### Calculated lattice parameter a, band gap and density for crystals of space group P-62m that contain oxygen

Calculated values of lattice parameter a, band gap and density are given for 7 crystals of space group P-62m that contain oxygen. The calculations used PBEsol in the unnamed plane-wave code. Unlike the other columns, the mean atomic mass comes from the formula alone. PBEsol tends to give band gaps below the measured values.

\begin{tabular}{lrrrr}
\hline
crystal & a (Å) & mean atomic mass (u) & band gap (eV) & density (g/cm³) \\
\hline
Ca2PH3O6 & 6.476 & 18 & 1.4 & 2.840 \\
Ca2H3NO6 & 6.303 & 16 & 2.9 & 2.811 \\
BaSr5O6 & 6.170 & 56 & 2.8 & 5.439 \\
ZrO & 5.250 & 54 & 0.0 & 7.074 \\
HfO & 5.186 & 97 & 0.0 & 13.181 \\
ZrTi5O6 & 5.008 & 36 & 0.0 & 5.671 \\
TiO & 4.956 & 32 & 0.0 & 5.269 \\
\hline
\end{tabular}

As a tendency, a larger band gap goes with a larger lattice parameter a. For Ca2H3NO6 and Ca2PH3O6 the order is different: Ca2H3NO6 has the larger band gap (2.9 eV versus 1.4 eV), while its lattice parameter a (6.303 Å) is smaller than that of Ca2PH3O6 (6.476 Å).

The largest lattice parameter a belongs to Ca2PH3O6 and the smallest lattice parameter a to TiO. Moving one element down its group gives TiO 4.956 Å, ZrO 5.250 Å, HfO 5.186 Å, and the lattice parameter a does not change in one direction.